# Density of states near the Fermi level, lattice parameter b, mean nearest-neighbour distance and formation energy computed for crystals of space group Immm that contain silicon

The density of states near the Fermi level, lattice parameter b, mean nearest-neighbour distance and formation energy given here for 12 crystals of space group Immm that contain silicon are results of LDA calculations carried out with SIESTA.

| crystal | DOS within 0.2 eV of the Fermi level (states/eV per atom) | b (Å) | mean nearest-neighbour distance (Å) | formation energy (eV/atom) |
|---|---|---|---|---|
| Co2RuSi6 | 0.439 | 5.5587 | 2.31 | -0.49 |
| Ta3NbSiC3 | 0.432 | 4.6222 | 2.22 | -0.26 |
| Zr2AlSi2 | 0.428 | 5.5648 | 2.55 | -0.84 |
| Hf2AlSi2 | 0.392 | 5.5168 | 2.52 | -0.72 |
| NiPd2Si6 | 0.293 | 5.7446 | 2.37 | -0.32 |
| Co2PdSi6 | 0.271 | 5.5925 | 2.31 | -0.51 |
| NbV3SiC3 | 0.652 | 4.4944 | 2.08 | -0.07 |
| NiIr2Si6 | 0.249 | 5.5802 | 2.36 | -0.54 |
| Co2IrSi6 | 0.330 | 5.5263 | 2.31 | -0.58 |
| Co2NiSi6 | 0.209 | 5.2981 | 2.28 | -0.59 |
| NbMo3SiC3 | 0.680 | 4.5628 | 2.18 | 0.24 |
| NiRu2Si6 | 0.368 | 5.9594 | 2.32 | -0.42 |

The formation energy mostly decreases as the mean nearest-neighbour distance increases. An exception is NiPd2Si6: its mean nearest-neighbour distance is larger than that of Co2NiSi6 (2.37 Å against 2.28 Å), yet its formation energy is higher (-0.32 eV/atom against -0.59 eV/atom). The formation energy ranges from -0.84 eV/atom for Zr2AlSi2 to 0.24 eV/atom for NbMo3SiC3. The mean formation energy is -0.03 eV/atom for the 3 crystals that contain niobium and -0.56 eV/atom for all others in the table.